# Bulk modulus and maximum zone-centre phonon frequency without LO shift, crystals that contain oxygen

The table lists bulk modulus and maximum zone-centre phonon frequency without LO shift for 8 crystals that contain oxygen, calculated with SevenNet-0 in SevenNet.

\begin{tabular}{lrr}
\hline
crystal & bulk modulus (GPa) & max. phonon at Γ, no LO shift (cm⁻¹) \\
\hline
YNbO4 (P2/c) & 134.05 & 762.07 \\
CaTa2O6 (P4\_2/mnm) & 171.66 & 845.65 \\
AlBi3O6 (R3) & 82.98 & 595.11 \\
Ba2NbAlO6 (Fm-3m) & 153.27 & 726.66 \\
ZrTi2Pb3O9 (P4mm) & 59.10 & 865.39 \\
Si2Sb2O7 (Fd-3m) & 232.91 & 711.41 \\
Al3InO6 (Cm) & 154.33 & 775.24 \\
MoTeO6 (P4/mmm) & 174.06 & 805.26 \\
\hline
\end{tabular}

The highest bulk modulus belongs to Si2Sb2O7 (232.91 GPa), the lowest bulk modulus to ZrTi2Pb3O9 (59.10 GPa). Maximum zone-centre phonon frequency without LO shift and bulk modulus are not clearly related here.